**Calculated maximum atomic spin moment and maximum gap near the Fermi level of hydrogen interstitials**

For 7 hydrogen interstitials, the maximum atomic spin moment and maximum gap near the Fermi level were calculated with r2SCAN using VASP, and the results are collected in the table below. The crystal structures were relaxed beforehand with PBEsol.

```
crystal  crystal structure                                                                     defect  max. spin moment of an atom (μB)  max. gap near the Fermi level (eV)
Al2AsP                 R3m                                           H interstitial, cell of 29 atoms                             0.100                                1.28
Al2PbS4               Cccm                                           H interstitial, cell of 29 atoms                             0.163                                1.86
BeSe           zinc blende                                           H interstitial, cell of 55 atoms                             0.254                                1.37
YAlO3                  R32                                           H interstitial, cell of 41 atoms                             0.287                                3.90
RbLiSe              P4/nmm                                           H interstitial, cell of 25 atoms                             0.291                                2.31
TiSi3O8               C2/m                                           H interstitial, cell of 37 atoms                             0.370                                2.36
CaF2                I4/mmm  H interstitial, +1.5% biaxial strain in the (001) plane, cell of 25 atoms                             0.379                                3.95
```

Crystals with a larger maximum gap near the Fermi level generally have a larger maximum atomic spin moment as well, although the trend is not without exceptions. The H interstitial in Al2PbS4 and the H interstitial in BeSe go against this tendency. The H interstitial in Al2PbS4 has the larger maximum gap near the Fermi level (1.86 eV against 1.37 eV), yet its maximum atomic spin moment is smaller (0.163 μB against 0.254 μB). In terms of maximum gap near the Fermi level, the extremes are the H interstitial in CaF2 (3.95 eV) and the H interstitial in Al2AsP (1.28 eV).